**Crystals that contain oxygen: longitudinal speed of sound, shear modulus and elastic constant C11**

The 18 crystals that contain oxygen in the table are listed with their longitudinal speed of sound, shear modulus and elastic constant C11. These were obtained from calculations with PET-OMAD-S in UPET.

| crystal | longitudinal speed of sound (km/s) | shear modulus (GPa) | C11 (GPa) |
|---|---|---|---|
| TiZnO3 (R-3) | 6.987 | 54 | 324 |
| La2SO2 (P-3m1) | 5.080 | 42 | 162 |
| Sc3GaO (Pm-3m) | 6.444 | 64 | 202 |
| BiVO4 (P4/nbm) | 5.149 | 47 | 172 |
| KBrO3 (R3m) | 3.360 | 14 | 47 |
| SnO2 (Pa-3) | 6.710 | 101 | 325 |
| TiO2 (rutile) | 8.820 | 87 | 241 |
| Ga2O3 (R-3c) | 7.231 | 93 | 374 |
| HfGeO4 (I4_1/a) | 6.450 | 95 | 419 |
| ZrSnO3 (cubic perovskite) | 6.533 | 72 | 319 |
| KO (P6_3/mmc) | 4.521 | 14 | 67 |
| BaTaO3 (cubic perovskite) | 5.957 | 95 | 378 |
| Li2TaAsO6 (R-3) | 6.998 | 107 | 292 |
| MoGeO4 (I-4m2) | 6.288 | 44 | 234 |
| Li7TaO6 (R3) | 6.551 | 63 | 168 |
| Ti2O3 (R-3c) | 7.924 | 53 | 301 |
| BaTiO3 (cubic perovskite) | 7.176 | 110 | 296 |
| SnPbO3 (cubic perovskite) | 5.358 | 81 | 283 |

The elastic constant C11 and the shear modulus tend to rise together. An exception: TiZnO3, with a higher elastic constant C11 than TiO2 (324 GPa against 241 GPa), has a shear modulus of 54 GPa, which is lower than the 87 GPa of TiO2. Ga2O3 and BaTiO3 deviate too: the higher elastic constant C11 belongs to Ga2O3 (374 GPa, against 296 GPa for BaTiO3), but so does the lower shear modulus (93 GPa, against 110 GPa). Compare Ti2O3 and BaTiO3: elastic constant C11 301 GPa and 296 GPa, shear modulus 53 GPa and 110 GPa. The first pair is close, the second is not.